**Table of minimum direct gaps for crystals of space group R-3c**

I calculated the minimum direct gaps of 13 crystals of space group R-3c with PBE, using ABINIT, and the table lists the results. The structures used here had been relaxed beforehand with PBEsol, not with the method of the calculations themselves. The mean atomic mass in the table is not a result of the calculations. It follows directly from the formula.

| crystal | mean atomic mass (u) | minimum direct gap (eV) |
|---|---|---|
| LiNbO3 | 29.6 | 2.69 |
| YAlO3 | 32.8 | 5.18 |
| ZnSiO3 | 28.3 | 2.88 |
| Ga2O3 | 37.5 | 3.02 |
| Al2O3 | 20.4 | 6.13 |
| TeO3 | 43.9 | 1.37 |
| ZnCO3 | 25.1 | 4.74 |
| Cs6Cl4O | 86.8 | 2.29 |
| Sc2O3 | 27.6 | 4.33 |
| CaCO3 | 20.0 | 5.15 |
| Lu2O3 | 79.6 | 4.09 |
| MgCO3 | 16.9 | 5.66 |
| In2O3 | 55.5 | 1.22 |

Of the crystals listed, Al2O3 has the largest minimum direct gap, 6.13 eV, and In2O3 the smallest, 1.22 eV. A higher mean atomic mass mostly goes with a smaller minimum direct gap in this table. Compare YAlO3 and Sc2O3. Although the mean atomic mass of YAlO3 (32.8 u) is higher than that of Sc2O3 (27.6 u), the minimum direct gap of YAlO3 (5.18 eV) is larger than that of Sc2O3 (4.33 eV). Another case that does not fit is Lu2O3 compared with LiNbO3. With 79.6 u against 29.6 u, Lu2O3 has the higher mean atomic mass, and still its minimum direct gap of 4.09 eV is larger than the 2.69 eV I obtain for LiNbO3. Averaged over the 3 crystals that contain carbon, the minimum direct gap comes to 5.18 eV, against 3.32 eV for the rest. In the series Al2O3 6.13 eV, Ga2O3 3.02 eV, In2O3 1.22 eV a single element is replaced by the next one down its group each time, and each replacement lowers the minimum direct gap.